## Crystals of three elements: calculated densities

Calculations with PBEsol in VASP 6.6.1 supply the densities of 10 crystals of three elements, and the table collects the results. While the other values are calculated, the mean atomic mass simply follows from the chemical formula of each crystal.

```
crystal,structure,density (g/cm³),mean atomic mass (u)
Nb3MnSe6,P6_322,6.85,80.7
NiRuGe2,P2_1/m,9.11,76.3
MgPbO2,P4/nmm,6.07,65.9
ErInNi4,F-43m,10.35,86.1
Ti2CN,P4/nmm,5.26,30.4
NbGeC2,P3m1,6.10,47.4
RuSbS,P2_1/c,7.82,85.0
KIn9Co2,P6/mmm,7.17,99.2
HfSiGe,C2/c,9.39,93.1
InBiH6,Fm-3m,4.29,41.2
```

The two ends of the table in density are ErInNi4, with 10.35 g/cm³, and InBiH6, with 4.29 g/cm³, the former having the highest density and the latter the lowest density. Crystals with a higher mean atomic mass tend to have a higher density as well, although this is a tendency rather than a strict rule. Compare KIn9Co2 with NiRuGe2: KIn9Co2 has the higher mean atomic mass, 99.2 u against 76.3 u, while its density of 7.17 g/cm³ is lower than the 9.11 g/cm³ of NiRuGe2. Although the atoms of KIn9Co2 are heavier than those of NiRuGe2, KIn9Co2 has the lower density. What decides the matter is the volume per atom, which is 22.974 Å³ for KIn9Co2 and 13.896 Å³ for NiRuGe2. Because density is the mean atomic mass divided by this volume, the roomier arrangement wins out. A close similarity in mean atomic mass does not guarantee one in density. ErInNi4 (86.1 u) and RuSbS (85.0 u) are a case in point, with a density of 10.35 g/cm³ and 7.82 g/cm³.